Band gaps for a set of crystals of 5 elements

Given: the band gaps of 7 crystals of 5 elements, as calculated with PBEsol in Quantum ESPRESSO. Only the mean atomic mass is taken from the formula. The calculations do not supply it.

| crystal | structure | band gap (eV) | mean atomic mass (u) |
|---|---|---|---|
| Zr2Hf2Si3GeO16 | P-4m2 | 4.7 | 40 |
| ZrHfSiGeO8 | P2 | 4.2 | 42 |
| AlGa2InP2N2 | Pm | 0.2 | 46 |
| ZrTiSnPb3O9 | Pm | 2.6 | 68 |
| Y4Mg2Ni2CuAg | Amm2 | 0.0 | 69 |
| Ba2CoCu2Se2O2 | I4/mmm | 0.0 | 72 |
| Cs2NaLaBr2Cl4 | I4/mmm | 4.8 | 73 |

ZrTiSnPb3O9 and Y4Mg2Ni2CuAg have nearly the same mean atomic mass (68 u and 69 u), but their band gap differs clearly: 2.6 eV against 0.0 eV. No clear link between mean atomic mass and band gap appears in these data. The 3 crystals that contain zirconium have a mean band gap of 3.8 eV, the others one of 1.2 eV.